Below are 7 crystals of three elements with their birefringences. The values come from r2SCAN calculations run in the unnamed plane-wave code. The mean atomic mass is taken from the formula of each crystal. It is not a result of the calculations.

| crystal | mean atomic mass (u) | birefringence, extraordinary less ordinary index |
|---|---|---|
| ScIn3O6 (R3) | 48.54 | -0.0611 |
| NaAlO2 (R-3m) | 20.49 | -0.0567 |
| TiPdGe (half-Heusler) | 75.64 | 0.0000 |
| ScVO4 (I4_1/a) | 26.65 | -0.1651 |
| TaIrGe (half-Heusler) | 148.60 | 0.0000 |
| SrCu2O2 (I4_1/amd) | 49.34 | -0.0701 |
| HfPtSi (half-Heusler) | 133.89 | 0.0000 |

The mean birefringence is -0.0882 for the 4 crystals that contain oxygen and 0.0000 for all others. In most pairs of crystals, the one with the higher birefringence also has the higher mean atomic mass. Not every crystal fits. NaAlO2 has the higher birefringence (-0.0567, against -0.0701 for SrCu2O2) but the lower mean atomic mass (20.49 u, against 49.34 u).